Calculated mean nearest-neighbour distance, minimum direct gap and density for crystals that contain molybdenum

The table below lists mean nearest-neighbour distance, minimum direct gap and density for 6 crystals that contain molybdenum, calculated with r2SCAN in VASP.

```json
[
  {"crystal": "Li2MoO4", "structure": "spinel", "mean nearest-neighbour distance (Å)": 1.88, "minimum direct gap (eV)": 4.36, "density (g/cm³)": 3.90},
  {"crystal": "Na4WMoO8", "structure": "F-43m", "mean nearest-neighbour distance (Å)": 1.95, "minimum direct gap (eV)": 4.96, "density (g/cm³)": 4.45},
  {"crystal": "Al6MoO12", "structure": "R-3", "mean nearest-neighbour distance (Å)": 1.86, "minimum direct gap (eV)": 2.84, "density (g/cm³)": 4.36},
  {"crystal": "MoTeO6", "structure": "P4mm", "mean nearest-neighbour distance (Å)": 1.84, "minimum direct gap (eV)": 2.12, "density (g/cm³)": 4.91},
  {"crystal": "AlAgMo2O8", "structure": "P2/c", "mean nearest-neighbour distance (Å)": 1.85, "minimum direct gap (eV)": 2.07, "density (g/cm³)": 5.54},
  {"crystal": "MoTeO6", "structure": "P4/mbm", "mean nearest-neighbour distance (Å)": 1.89, "minimum direct gap (eV)": 0.62, "density (g/cm³)": 5.17}
]
```

The density is highest for AlAgMo2O8, with 5.54 g/cm³, and lowest for Li2MoO4, with 3.90 g/cm³. There is a tendency for the minimum direct gap to go down as the density goes up, with some exceptions. The tendency does not hold for Na4WMoO8 and Li2MoO4. Although Na4WMoO8 has the higher density, 4.45 g/cm³ compared with 3.90 g/cm³, its minimum direct gap of 4.96 eV is larger than the 4.36 eV of Li2MoO4.